The table below lists the mean nearest-neighbour distance, transverse speed of sound, longitudinal speed of sound and Poisson's ratio of 8 crystals of space group P3m1, all calculated with MACE-MPA-0 in MACE.

```
crystal,mean nearest-neighbour distance (Å),transverse speed of sound (km/s),longitudinal speed of sound (km/s),Poisson's ratio
Ga3SbAs2,2.516,2.3,4.10,0.2818
TiVMo2N4,2.130,4.9,9.01,0.2952
Rb2KTa3O9,2.129,2.4,4.65,0.3208
Zn2Cd2SeS3,2.443,2.1,4.22,0.3380
TaVCN,2.135,3.1,6.29,0.3383
MgZn2O3,1.997,3.0,6.35,0.3508
Ge7Sn2Pb3,2.629,1.4,3.08,0.3579
SrZrCO,2.185,2.3,5.26,0.3848
```

The mean nearest-neighbour distance ranges from 1.997 Å for MgZn2O3 up to 2.629 Å for Ge7Sn2Pb3. On the whole, the mean nearest-neighbour distance goes down as the longitudinal speed of sound goes up. Expect some exceptions. For TaVCN and Rb2KTa3O9 the rule breaks down. The longitudinal speed of sound is 6.29 km/s for TaVCN and 4.65 km/s for Rb2KTa3O9, while the mean nearest-neighbour distance is 2.135 Å for TaVCN and 2.129 Å for Rb2KTa3O9, so the mean nearest-neighbour distance of TaVCN is larger.

Not every crystal listed here need exist outside the calculation. Calculations of this kind do not show whether they can all be made, and some exist only on paper.